The following table gives the band gaps of 12 crystals that contain chlorine, as calculated in GPAW with r2SCAN+D3(BJ). All calculations used structures that had been relaxed beforehand with r2SCAN. Unlike the other columns, the mean atomic mass comes from the formula alone, not from the calculations.

| crystal | structure | band gap (eV) | mean atomic mass (u) |
|---|---|---|---|
| CsPbCl3 | cubic perovskite | 2.41 | 89.3 |
| CsGaCl3 | Fm-3m | 2.01 | 61.8 |
| LaCl3 | P6_3/m | 4.44 | 61.3 |
| Cs2LiInCl6 | R-3m | 3.97 | 60.0 |
| CsRbLiInCl6 | R3m | 3.98 | 55.3 |
| NaSr2SiCl | P4mm | 0.00 | 52.4 |
| K2GeSnCl6 | Pm | 3.40 | 48.2 |
| CaCl2 | fluorite | 5.37 | 37.0 |
| CaCl2 | Pnnm | 6.04 | 37.0 |
| CaCl2 | rutile | 5.92 | 37.0 |
| CaCl2 | Pbcn | 6.19 | 37.0 |
| RbClO3 | R3m | 5.67 | 33.8 |

At the upper end of the band gap values is CaCl2 (Pbcn), with 6.19 eV. At the lower end is NaSr2SiCl, with 0.00 eV. In most cases, a larger band gap goes together with a lower mean atomic mass. Comparing LaCl3 with NaSr2SiCl shows an exception. The band gap of LaCl3 is larger (4.44 eV against 0.00 eV), while its mean atomic mass is higher (61.3 u against 52.4 u). In the comparison of CaCl2 (Pbcn) with RbClO3, the tendency is broken as well. The band gap is 6.19 eV for CaCl2 (Pbcn) and 5.67 eV for RbClO3, so CaCl2 (Pbcn) has the larger band gap. The mean atomic mass of CaCl2 (Pbcn) is still higher, with 37.0 u against 33.8 u. Splitting the table by whether the crystals contain calcium gives 4 crystals with a mean band gap of 5.88 eV, and a mean of 3.23 eV for the rest. Whether all of these crystals can be made is not something these calculations can tell. Some of them are known only on paper.